### Crystals of four elements: bulk modulus and mean nearest-neighbour distance

The values in the table are computed ones: the bulk modulus and mean nearest-neighbour distance of 11 crystals of four elements, from MACE-MPA-0 runs in MACE. Not all of these crystals need be possible to make. Calculations like these cannot settle that, and some of the structures exist only on paper.

| crystal | structure | bulk modulus (GPa) | mean nearest-neighbour distance (Å) |
|---|---|---|---|
| La2MgGeO6 | P4/mmm | 167.0 | 2.057 |
| MnZn2Al2Ni3 | P4mm | 136.4 | 2.510 |
| Al3Ga2InSb6 | Pm | 48.9 | 2.694 |
| SrZr2SnO6 | Pmm2 | 119.2 | 2.151 |
| K2La2BiSb | Imm2 | 31.2 | 3.365 |
| SiGe2SnO8 | Cmmm | 211.7 | 1.874 |
| HfGe2SnO8 | Cm | 152.7 | 1.940 |
| LaHf2AgO6 | P4/mmm | 181.2 | 2.212 |
| TaPb2BiO6 | Pmna | 105.6 | 2.178 |
| BaSr3Sb2O | I4mm | 38.3 | 2.928 |
| Zr2HfW3N6 | P3 | 244.5 | 2.118 |

The mean nearest-neighbour distance and the bulk modulus broadly run against each other here. Where the mean nearest-neighbour distance is larger, the bulk modulus is mostly lower. An example that breaks the trend is MnZn2Al2Ni3, which has a larger mean nearest-neighbour distance than TaPb2BiO6 (2.510 Å and 2.178 Å) but a bulk modulus that is higher (136.4 GPa and 105.6 GPa). The 3 crystals that contain antimony have a mean bulk modulus of 39.5 GPa, the others one of 164.8 GPa.